A look at band gap and Debye temperature in crystals that contain cadmium

Calculations with PBEsol, run in Quantum ESPRESSO 7.5, supplied the band gap and Debye temperature of the 12 crystals that contain cadmium collected in the table below. The mean atomic mass listed in the table is not a result of the calculations. It follows directly from the chemical formula.

| crystal | band gap (eV) | mean atomic mass (u) | elastic Debye temperature (K) |
|---|---|---|---|
| Ta2Cd2O7 (Fd-3m) | 2.04 | 64 | 461.39 |
| LiLaCdP2 (Pmmm) | 0.00 | 64 | 328.03 |
| K2CdH4 (I4/mmm) | 0.97 | 28 | 311.68 |
| MgCdHgS3 (P3m1) | 0.65 | 72 | 213.22 |
| Ca3CdHg2 (P-3m1) | 0.00 | 106 | 207.02 |
| GaInCdSe4 (I-4) | 1.04 | 88 | 204.92 |
| InCdSbS (R3m) | 0.00 | 95 | 198.25 |
| Cd2SeS (P-4m2) | 0.65 | 84 | 197.77 |
| CdHgSeS (P3m1) | 0.00 | 106 | 169.09 |
| Cd6Te5S (P31m) | 0.57 | 112 | 164.02 |
| MgCdHgTe3 (P3m1) | 0.27 | 120 | 154.36 |
| CdHg3Se4 (P-43m) | 0.00 | 129 | 151.92 |

There is a general trend linking the two properties. Crystals whose mean atomic mass is higher mostly have a Debye temperature that is lower. Not every crystal follows suit. Although Ca3CdHg2 exceeds Cd2SeS in mean atomic mass, with 106 u against 84 u, its Debye temperature of 207.02 K is higher than that of Cd2SeS, which is 197.77 K.

Of all the crystals listed, Ta2Cd2O7 has the highest Debye temperature, namely 461.39 K, and CdHg3Se4 the lowest, namely 151.92 K. Among the 5 entries that contain mercury, the mean Debye temperature is 179.12 K, while for the others it is 266.58 K.

Band gaps from PBEsol generally fall below the measured gaps.